Crystals that contain selenium compared by band gaps

We calculated the band gaps of 7 crystals that contain selenium with PBEsol+SOC, running the calculations in GPAW. The table gathers the results. Before these calculations, the crystal structures had been relaxed with a different method, r2SCAN. The mean atomic mass in the table is not a result of the calculations. It follows directly from the chemical formula.

```
crystal               band gap (eV)  mean atomic mass (u)
Cd2TeSe (P3m1)                  0.0                 107.8
Ge2Sn2Te3Se (Cm)                0.2                 105.6
Pd3Se2 (R32)                    0.0                  95.4
Ge2TeSe (Cm)                    0.3                  88.0
ZnSe (zinc blende)              1.0                  72.2
SrCa2Se3 (P-3m1)                1.9                  67.4
Li2Se (antifluorite)            2.7                  31.0
```

Sort the rows by band gap and the mean atomic mass mostly drops as you go, so a larger band gap usually means a lower mean atomic mass. The trend breaks for Ge2Sn2Te3Se and Pd3Se2: Ge2Sn2Te3Se has a larger band gap (0.2 eV, against 0.0 eV for Pd3Se2), but the mean atomic mass of Ge2Sn2Te3Se is higher, at 105.6 u against 95.4 u. If we take only the crystals that contain tellurium, there are 3 of them, and their mean band gap is 0.2 eV. The remaining ones come to 1.4 eV.